**Crystals that contain oxygen: calculated band gaps**

For this part of the work we calculated the band gaps of 18 crystals that contain oxygen, using WC as implemented in Elk, and the results are collected in the table below. We took the crystal structures as relaxed earlier with PBEsol. Unlike the other columns, the mean atomic mass was not calculated but taken from the formula of each crystal. It is worth recalling that WC tends to give band gaps below the measured values.

| crystal | structure | band gap (eV) | mean atomic mass (u) |
|---|---|---|---|
| Li3ClO | Pm-3m | 4.77 | 14 |
| Zr3HfO8 | P-43m | 4.10 | 48 |
| HfO2 | P4_2/mnm | 3.93 | 70 |
| Sc2O3 | P-3m1 | 3.43 | 28 |
| ZrO2 | fluorite | 3.35 | 41 |
| SrO | rock salt | 3.21 | 52 |
| Gd2O3 | P-3m1 | 2.87 | 72 |
| BaTiO3 | Amm2 | 2.14 | 47 |
| Ta2Cd2O7 | Fd-3m | 2.01 | 64 |
| CaTiO3 | cubic perovskite | 1.88 | 27 |
| LiCoO2 | R-3m | 1.04 | 24 |
| SnO2 | rutile | 0.86 | 50 |
| ZrHfSe2O2 | Pmm2 | 0.65 | 77 |
| CoAgO2 | R-3m | 0.00 | 50 |
| WO2 | rutile | 0.00 | 72 |
| CuO | P4_2/mmc | 0.00 | 40 |
| CdO | rock salt | 0.00 | 64 |
| CuO | rock salt | 0.00 | 40 |

The band gap and the mean atomic mass do not appear to be connected in any clear way for these crystals.